Table of effective electron mass and band gap: crystals that contain strontium

For 7 crystals that contain strontium, the effective electron mass and band gap given here were computed at the PBEsol level using GPAW. The mean atomic mass given in the table is derived from the composition alone.

```
crystal     structure  electron mass (mₑ)  mean atomic mass (u)  band gap (eV)
Sr3GeTe          P3m1                 0.2                 92.62           0.41
Sr2CdWO6        Fm-3m                 2.1                 56.75           2.89
BaSr2Sn3O9      P-3m1                 0.2                 54.18           1.16
Sr3Hf2TiO9     P4/mmm                 0.7                 54.11           1.88
Sr5CdO6          Pmmm                 0.4                 53.88           2.19
Ba2SrSeO6         R-3                 0.5                 53.72           2.68
Sr2CaTi3O9     P4/mmm                 0.5                 33.53           1.87
```

The band gaps range from 0.41 eV for Sr3GeTe to 2.89 eV for Sr2CdWO6. Crystals with a larger effective electron mass tend to have a larger band gap as well, although the trend is not without exceptions. Sr3Hf2TiO9 and Ba2SrSeO6 run counter to this tendency. Sr3Hf2TiO9 has the larger effective electron mass of the two, 0.7 mₑ against 0.5 mₑ, but a smaller band gap, 1.88 eV against 2.68 eV. Measured band gaps are usually larger than those calculated with PBEsol.